Calculated values of volume per atom and Fermi velocity across crystals that contain platinum

For 9 crystals that contain platinum, we calculated the volume per atom and Fermi velocity with vdW-DF-cx, using VASP, and the results are collected in the table below. The mean atomic mass listed here is fixed by the formula and is therefore not an outcome of the calculations.

```
crystal,mean atomic mass (u),volume per atom (Å³),mean Fermi velocity (×10⁵ m/s)
Pt3Rh (Cu3Au type),172.0,14.76,3.50
NbPt2 (Immm),161.0,15.64,6.21
PdPt (R-3m),150.8,14.86,3.44
CuPt (R-3m),129.3,13.55,7.49
PtSe2 (CdI2 type),117.7,20.02,4.65
CoNiPtRu (Pmmm),103.4,12.42,2.63
MnNiPtRu (Pmmm),102.4,12.74,3.04
FeCoNiPt (Pmmm),92.1,12.00,3.65
CoPtO2 (R-3m),71.5,10.18,5.38
```

The volume per atom and the mean atomic mass largely move together, so a larger volume per atom mostly comes with a higher mean atomic mass. An exception is PtSe2: its volume per atom is larger than that of Pt3Rh (20.02 Å³ against 14.76 Å³), yet its mean atomic mass is lower (117.7 u against 172.0 u). The 3 crystals that contain cobalt have a mean volume per atom of 11.53 Å³, while the others average 15.26 Å³.